The table lists the band gap, effective electron mass and effective hole mass of 7 crystals of space group R3m, calculated with rev-vdW-DF2 in VASP 6.6.1. Geometries were relaxed with PBEsol in a preceding step. Unlike the other columns, the mean atomic mass follows directly from the formula.

```json
[
  {"crystal": "Ga2CS", "band gap (eV)": 0.858, "electron mass (mₑ)": 0.32, "hole mass (mₑ)": 0.3, "mean atomic mass (u)": 45.9},
  {"crystal": "InAlN2", "band gap (eV)": 0.862, "electron mass (mₑ)": 0.14, "hole mass (mₑ)": 0.4, "mean atomic mass (u)": 42.5},
  {"crystal": "ZnPbTe2", "band gap (eV)": 0.378, "electron mass (mₑ)": 0.38, "hole mass (mₑ)": 0.4, "mean atomic mass (u)": 131.9},
  {"crystal": "ZnPbSe2", "band gap (eV)": 0.493, "electron mass (mₑ)": 0.43, "hole mass (mₑ)": 0.5, "mean atomic mass (u)": 107.6},
  {"crystal": "ZnPbS2", "band gap (eV)": 0.629, "electron mass (mₑ)": 0.48, "hole mass (mₑ)": 0.6, "mean atomic mass (u)": 84.2},
  {"crystal": "HfTiPb2O6", "band gap (eV)": 2.575, "electron mass (mₑ)": 1.21, "hole mass (mₑ)": 0.6, "mean atomic mass (u)": 73.7},
  {"crystal": "ScInN2", "band gap (eV)": 1.302, "electron mass (mₑ)": 0.21, "hole mass (mₑ)": 0.9, "mean atomic mass (u)": 46.9}
]
```

The largest band gap belongs to HfTiPb2O6, the smallest to ZnPbTe2. Band gap and mean atomic mass mostly move in opposite directions here. One exception: HfTiPb2O6 has a larger band gap than Ga2CS (2.575 eV against 0.858 eV), while its mean atomic mass is higher (73.7 u against 45.9 u). The band gap averages 0.500 eV over the 3 crystals that contain zinc and 1.399 eV over all others. Moving one element down its group gives ZnPbS2 0.629 eV, ZnPbSe2 0.493 eV, ZnPbTe2 0.378 eV. The band gap falls throughout.